# Calculated lattice parameter a and minimum direct gap for crystals of space group F-43m that contain nitrogen

Listed below are 7 crystals of space group F-43m that contain nitrogen with their lattice parameter a and minimum direct gap, as calculated with r2SCAN in VASP.

```
crystal     a (Å)  minimum direct gap (eV)
SiGe5N8    8.1429                    2.473
Ti5SiN8    8.3535                    0.728
MgAl2N2F2  8.4754                    1.585
MgGa2N2F2  8.7629                    0.629
Hf5SiN8    8.8255                    1.581
GeSn5N8    8.9176                    0.807
MgSc2N2F2  9.0226                    2.704
```

The largest minimum direct gap was calculated for MgSc2N2F2, at 2.704 eV, and the smallest minimum direct gap for MgGa2N2F2, at 0.629 eV. Sorting the crystals by lattice parameter a left their values of minimum direct gap without any clear pattern.